## How crystals of space group P-6m2 compare in mean nearest-neighbour distance, shear modulus and transverse speed of sound

The table below lists the mean nearest-neighbour distance, shear modulus and transverse speed of sound of 11 crystals of space group P-6m2, all calculated with MACE-MPA-0 in MACE.

| crystal | mean nearest-neighbour distance (Å) | shear modulus (GPa) | transverse speed of sound (km/s) |
|---|---|---|---|
| Zr3MoN4 | 2.26 | 121.92 | 4.0 |
| TaVBe2Ga2 | 2.36 | 101.57 | 3.5 |
| Ru4WMo3 | 2.73 | 84.06 | 2.6 |
| ScZrAg6 | 2.96 | 31.45 | 1.9 |
| TaNbN2 | 2.22 | 174.48 | 3.9 |
| In3Pd8Sb | 2.72 | 21.84 | 1.4 |
| GaInBi2O6 | 2.11 | 44.75 | 2.4 |
| Ni7Si4 | 2.32 | 60.62 | 3.0 |
| LaNi4Au | 2.58 | 47.65 | 2.2 |
| YFeNi3Cu | 2.51 | 64.80 | 2.9 |
| Y5GaN6 | 2.27 | 48.65 | 3.1 |

- Sorting the table by transverse speed of sound reveals a broad trend: crystals with a higher transverse speed of sound mostly have a higher shear modulus too.
- The rule does not hold for every pair. Y5GaN6 has a higher transverse speed of sound than Ru4WMo3 (3.1 km/s against 2.6 km/s), yet a lower shear modulus (48.65 GPa against 84.06 GPa).
- Averaged over the 3 crystals that contain nitrogen, the shear modulus comes to 115.02 GPa. For the others it is 57.09 GPa.